The elastic constant C11, elastic constant C12 and mean nearest-neighbour distance below were calculated for 10 crystals that contain iodine with MACE-MPA-0, using MACE 0.3.16.

| crystal | structure | C11 (GPa) | C12 (GPa) | mean nearest-neighbour distance (Å) |
|---|---|---|---|---|
| Cd2PI | R-3m | 74 | 36 | 2.852 |
| Cd2SbI | R-3m | 39 | 30 | 3.058 |
| NaAgIBr | R3m | 20 | 26 | 2.984 |
| RbLuAsI | R3m | 47 | 21 | 3.065 |
| Rb6IClO2 | P4/mmm | 37 | 11 | 3.001 |
| Cs2SnI6 | Fm-3m | 12 | 8 | 3.218 |
| Cs2PtI6 | Fm-3m | 12 | 7 | 3.042 |
| Cs2INO8 | I-4m2 | 20 | 7 | 1.866 |
| Cs2TeI6 | Fm-3m | 11 | 6 | 3.275 |
| Cs2IBr | P4/mmm | 23 | 5 | 3.888 |

The elastic constant C11 is highest for Cd2PI, at 74 GPa, and lowest for Cs2TeI6, at 11 GPa. Crystals with a higher elastic constant C11 mostly have a higher elastic constant C12 as well. Cs2IBr and Cs2SnI6 break the pattern. The elastic constant C11 of Cs2IBr is higher (23 GPa against 12 GPa), but its elastic constant C12 is lower (5 GPa against 8 GPa). Another exception: Rb6IClO2 has a higher elastic constant C11 than NaAgIBr (37 GPa against 20 GPa) and still a lower elastic constant C12 (11 GPa against 26 GPa). The 5 entries that contain caesium average 16 GPa in elastic constant C11, against 43 GPa for all other entries.